For 8 crystals that contain zinc, we calculated the band gaps with HSE06, using VASP. The results are collected in the table that follows. The atomic positions and cell shapes come from an earlier relaxation with r2SCAN, a different method from the one used for the values themselves. Only the mean atomic mass does not come from the calculations, since it is determined by the formula.

```
crystal        structure  band gap (eV)  mean atomic mass (u)
MgZnS2               R3m          3.658                 38.45
MgZnS2             I-42d          3.943                 38.45
ZnAl2In2CdO8        Imm2          3.370                 42.10
Zn6SeS5             P3m1          2.779                 52.63
Zn2SeS               R3m          2.627                 60.45
Zn3Ga3Sb2AsS3         Cm          1.056                 68.33
MgZn3Te4            Amm2          2.154                 91.36
MgZnCd2Te4          Amm2          1.901                103.11
```

No crystal here exceeds MgZnS2 (I-42d) in band gap, which reaches 3.943 eV, and none falls below Zn3Ga3Sb2AsS3, at 1.056 eV. As a rule of thumb, the mean atomic mass runs against the band gap here. A crystal whose band gap is larger mostly has a mean atomic mass that is lower. The tendency does not hold everywhere. Compared with Zn3Ga3Sb2AsS3, MgZn3Te4 has a larger band gap (2.154 eV against 1.056 eV) but a higher mean atomic mass (91.36 u against 68.33 u).